Computed effective electron mass and band gap, crystals that contain silicon

Given: the effective electron mass and band gap of 6 crystals that contain silicon, as calculated with PBEsol in GPAW 26.7.0 with local orbitals. A separate method, PBE, was used to relax the structures first. Unlike the other columns, the mean atomic mass comes from the formula, not from the calculations. With PBEsol, band gaps usually come out smaller than measured. Some of these crystals exist only on paper, and calculations like these do not show which can be made.

| crystal | mean atomic mass (u) | electron mass (mₑ) | band gap (eV) |
|---|---|---|---|
| SiSn3O8 (C2) | 42.68 | 0.51 | 2.14 |
| SiGeSn2O8 (C2) | 38.84 | 0.57 | 2.58 |
| BeCdSi2P4 (I-4) | 37.69 | 0.33 | 1.32 |
| ZrSi2C3 (P6_3mc) | 30.57 | 0.46 | 0.56 |
| SiGeSn2O8 (Cmmm) | 38.84 | 0.19 | 0.80 |
| SiGe2SnO8 (C2) | 35.00 | 0.61 | 2.77 |

- Crystals with a larger band gap mostly have a larger effective electron mass.
- BeCdSi2P4 breaks this tendency: its band gap is larger than that of ZrSi2C3 (1.32 eV against 0.56 eV), yet its effective electron mass is smaller (0.33 mₑ against 0.46 mₑ).
- At 0.61 mₑ, the effective electron mass of SiGe2SnO8 is the largest. At 0.19 mₑ, that of SiGeSn2O8 (Cmmm) is the smallest.